# The net spin moment per atom and volume per atom of crystals that contain bismuth

This table gives the net spin moment per atom and volume per atom of 12 crystals that contain bismuth. The figures were calculated, using PBE+U within VASP. Bear in mind that such calculations say nothing about whether each of these crystals can be made. Some are known only on paper.

```json
[
  {"crystal": "CoNi3Bi4O12", "structure": "P-1", "net moment per atom (μB)": 0.05, "volume per atom (Å³)": 12.29},
  {"crystal": "Cr7BiO12", "structure": "C2/m", "net moment per atom (μB)": 1.05, "volume per atom (Å³)": 10.61},
  {"crystal": "Ni4Bi2O9", "structure": "P2_1", "net moment per atom (μB)": 0.00, "volume per atom (Å³)": 12.90},
  {"crystal": "CrBiSbO5", "structure": "P-1", "net moment per atom (μB)": 0.38, "volume per atom (Å³)": 14.33},
  {"crystal": "Eu5Au2Bi", "structure": "I4/mcm", "net moment per atom (μB)": 4.61, "volume per atom (Å³)": 33.64},
  {"crystal": "NiPbBiO5", "structure": "C2/m", "net moment per atom (μB)": 0.23, "volume per atom (Å³)": 14.11},
  {"crystal": "K4Eu2SnBi4", "structure": "Cm", "net moment per atom (μB)": 0.64, "volume per atom (Å³)": 41.65},
  {"crystal": "VMnBiO5", "structure": "P-1", "net moment per atom (μB)": 0.62, "volume per atom (Å³)": 14.99},
  {"crystal": "Co2AgBiO4", "structure": "P4/nmm", "net moment per atom (μB)": 0.00, "volume per atom (Å³)": 15.76},
  {"crystal": "Gd3Cu3Bi4", "structure": "I-43d", "net moment per atom (μB)": 0.00, "volume per atom (Å³)": 24.36},
  {"crystal": "Na2Mn3BiO8", "structure": "R-3m", "net moment per atom (μB)": 0.00, "volume per atom (Å³)": 12.99},
  {"crystal": "MnZnBi2O6", "structure": "R3", "net moment per atom (μB)": 0.30, "volume per atom (Å³)": 12.62}
]
```

The volume per atom ranges from 10.61 Å³ for Cr7BiO12 up to 41.65 Å³ for K4Eu2SnBi4. In this table there is no clear relation between the net spin moment per atom and the volume per atom. Averaged over the 9 crystals that contain oxygen, the volume per atom is 13.40 Å³. For the remaining crystals it is 33.22 Å³.